For 9 crystals of space group Imm2, we calculate the volume per atom and formation energy with PBEsol, running the calculations in VASP, and collect the results in the table below. Unlike the other columns, the mean atomic mass needs no calculation beyond the formula itself.

```
crystal        mean atomic mass (u)  volume per atom (Å³)  formation energy (eV/atom)
Ta2CN                         96.98                  11.0                      -0.834
NaLaSn2O6                     49.53                  12.9                      -2.216
Al5Ga2InAs2N6                 38.94                  13.8                      -0.643
V3Ir4W                       138.19                  13.8                      -0.432
BaCaZr2O6                     45.59                  13.8                      -3.369
Ta4Si7Ge                      82.75                  14.6                      -0.468
In3As2N                       84.72                  23.2                      -0.037
Sr6SiGeO2                     65.84                  25.1                      -1.437
GeSn2Pb7                     176.04                  37.9                       0.264
```

The highest formation energy belongs to GeSn2Pb7 (0.264 eV/atom) and the lowest to BaCaZr2O6 (-3.369 eV/atom). Crystals with a higher mean atomic mass mostly have a higher formation energy as well. Compare Ta2CN with Ta4Si7Ge. The mean atomic mass is higher for Ta2CN, 96.98 u against 82.75 u, and still the formation energy of Ta2CN is lower: -0.834 eV/atom against -0.468 eV/atom.